Here we look at 9 crystals that contain tantalum. For each one, the table gives the elastic constant C13 and elastic constant C44 as calculated with MACE-MPA-0 using MACE 0.3.16.

```
crystal        structure  C13 (GPa)  C44 (GPa)
TiTa2RuPb4O12     I4/mmm      117.8      50.24
YTi2TaO8           I-4m2      126.4       8.76
LuTaSi2O8          I-4m2      129.0      89.52
Ta2Al3Pt            R-3m      130.5      96.50
Ti2TaNbC4         P4/mmm      131.1     183.06
Ta2Co3Ag            R-3m      147.4      61.45
Ti3Ta2CuPt4         P4mm      149.8     100.18
TiTa4NbC2N4         P3m1      162.9      40.67
TiTa2NbCo8           R3m      168.2      68.49
```

In this set of crystals, the elastic constant C13 does not tell us much about the elastic constant C44. The two show no clear connection. The highest elastic constant C44 belongs to Ti2TaNbC4, at 183.06 GPa. At the other end sits YTi2TaO8, whose elastic constant C44 of 8.76 GPa is the lowest in the table. Look at Ta2Al3Pt next to Ti2TaNbC4. Both have about the same elastic constant C13 (130.5 GPa against 131.1 GPa), but the elastic constant C44 is 96.50 GPa for Ta2Al3Pt and 183.06 GPa for Ti2TaNbC4. Of the crystals listed, 3 contain oxygen. Their mean elastic constant C44 is 49.51 GPa, while the others have a mean of 91.72 GPa.